Here are 7 crystals of space group P-42m that contain sulfur with their bulk modulus, Young's modulus and mean nearest-neighbour distance. The values come from MACE-MPA-0 calculations run in MACE.

```
crystal     bulk modulus (GPa)  Young's modulus (GPa)  mean nearest-neighbour distance (Å)
Au8SO3                    75.5                     15                               2.0961
CaBe6CdS8                 71.3                     61                               2.2232
Zn2CdHgS4                 58.7                     61                               2.4273
Zn4TeSeS2                 56.1                     66                               2.4440
ZnCdHg2S4                 53.1                     48                               2.4580
MgCd3Se2S2                45.5                     40                               2.5683
CaCdHg6S8                 46.5                     34                               2.6017
```

The mean nearest-neighbour distance runs from 2.0961 Å for Au8SO3 up to 2.6017 Å for CaCdHg6S8. Crystals with a larger mean nearest-neighbour distance mostly have a lower bulk modulus, though not in every case. CaCdHg6S8 and MgCd3Se2S2 go against this. CaCdHg6S8 has the larger mean nearest-neighbour distance of the two (2.6017 Å against 2.5683 Å), yet its bulk modulus is higher: 46.5 GPa against 45.5 GPa.